# Calculated degree of spin polarisation near the Fermi level, density of states near the Fermi level and maximum atomic spin moment of crystals that contain manganese

For 11 crystals that contain manganese we have calculated the degree of spin polarisation near the Fermi level, density of states near the Fermi level and maximum atomic spin moment with PBE, using CP2K, and the results are collected in the following table. The crystal structures had been relaxed beforehand with another method, PBEsol. Unlike the other columns, the mean atomic mass is not calculated but follows from the formula alone.

| crystal | structure | degree of spin polarisation (%) | mean atomic mass (u) | DOS within 0.2 eV of the Fermi level (states/eV per atom) | max. spin moment of an atom (μB) |
|---|---|---|---|---|---|
| Mg2MnZnO4 | P4mm | 26.65 | 29 | 0.061 | 4.88 |
| MnRhB2P2 | Pm | 27.38 | 40 | 0.271 | 1.90 |
| Mn3GaN | Pm-3m | 30.97 | 50 | 0.685 | 1.10 |
| MnZnCd2O4 | P3m1 | 57.93 | 51 | 0.085 | 4.63 |
| MnAlGe | P4/nmm | 18.75 | 52 | 0.472 | 2.03 |
| Mn3Fe3Ge2 | P-6m2 | 19.74 | 60 | 0.751 | 1.88 |
| MnFe2CoGe2 | P3m1 | 68.33 | 62 | 0.623 | 3.07 |
| MnFeGe4 | I422 | 27.68 | 67 | 0.512 | 1.66 |
| BaNbMnSb2 | I-4m2 | 28.14 | 106 | 0.563 | 3.62 |
| MnCdBi2 | P4/nmm | 33.97 | 146 | 0.643 | 3.86 |
| MnFePt6 | P4/mmm | 5.57 | 160 | 0.738 | 4.07 |

The highest degree of spin polarisation near the Fermi level in the table belongs to MnFe2CoGe2 (68.33 %), the lowest to MnFePt6 (5.57 %). The degree of spin polarisation near the Fermi level and the density of states near the Fermi level do not appear to be related in any clear way for these crystals.